Elastic constant C33 and transverse speed of sound across crystals that contain niobium

Below are elastic constant C33 and transverse speed of sound of 13 crystals that contain niobium. None of the values is measured. They were computed in CP2K with PBE. The formula determines the mean atomic mass. No calculation was involved.

| crystal | C33 (GPa) | transverse speed of sound (km/s) | mean atomic mass (u) |
|---|---|---|---|
| LiNbO3 (R3c) | 199 | 3.4 | 30 |
| NaLiTaNbO6 (R3) | 181 | 3.0 | 40 |
| HfNbC2 (P4/mmm) | 600 | 4.4 | 74 |
| Nb3V3As2 (R32) | 291 | 3.3 | 73 |
| HfNbN2 (P-6m2) | 710 | 4.0 | 75 |
| NbSeF2 (P4/mmm) | 282 | 3.1 | 52 |
| TaNbCN (P4/mmm) | 682 | 4.0 | 75 |
| NbRe2 (I4/mmm) | 446 | 2.8 | 155 |
| NbSiC2 (P-4m2) | 308 | 3.3 | 36 |
| Nb3W (P4/mmm) | 287 | 1.9 | 116 |
| Ta2NbN3 (P-6) | 630 | 3.9 | 83 |
| NbW2 (I4/mmm) | 424 | 2.7 | 154 |
| NbCrCN (P3m1) | 763 | 5.3 | 43 |

NbCrCN has the highest transverse speed of sound in the table: 5.3 km/s. Nb3W has the lowest: 1.9 km/s. Sorting by elastic constant C33 roughly sorts by transverse speed of sound too. The crystals with a higher elastic constant C33 mostly show a higher transverse speed of sound. Not every pair fits. For NbRe2, the elastic constant C33 is 446 GPa, higher than the 199 GPa of LiNbO3. Its transverse speed of sound of 2.8 km/s is lower than the 3.4 km/s of LiNbO3. Another departure involves Nb3W and NaLiTaNbO6. With 287 GPa, Nb3W exceeds the 181 GPa of NaLiTaNbO6 in elastic constant C33. The transverse speed of sound of Nb3W still does not follow. At 1.9 km/s, it is lower than the 3.0 km/s of NaLiTaNbO6. Nb3V3As2 and Nb3W match closely in elastic constant C33 (291 GPa, 287 GPa). They part clearly in transverse speed of sound (3.3 km/s, 1.9 km/s).